## Crystals of space group C2/c that contain tin: density, mean nearest-neighbour distance and band gap

For 6 crystals of space group C2/c that contain tin I calculated the density, mean nearest-neighbour distance and band gap with PBE, using GPAW, and collected the results below.

```
crystal    density (g/cm³)  mean nearest-neighbour distance (Å)  band gap (eV)
GeSnO3                5.14                                 1.86          1.282
SnO2                  4.97                                 1.98          1.089
Si5Sn3                4.01                                 2.46          0.489
SiGe2SnO8             5.83                                 1.86          1.467
Si2SnO6               3.96                                 1.68          3.043
In2AuSn2              8.55                                 2.88          0.000
```

In2AuSn2 has the largest mean nearest-neighbour distance in the table at 2.88 Å, and Si2SnO6 the smallest at 1.68 Å. Band gap and mean nearest-neighbour distance tend to move in opposite directions here. The crystals with a larger band gap mostly show a smaller mean nearest-neighbour distance.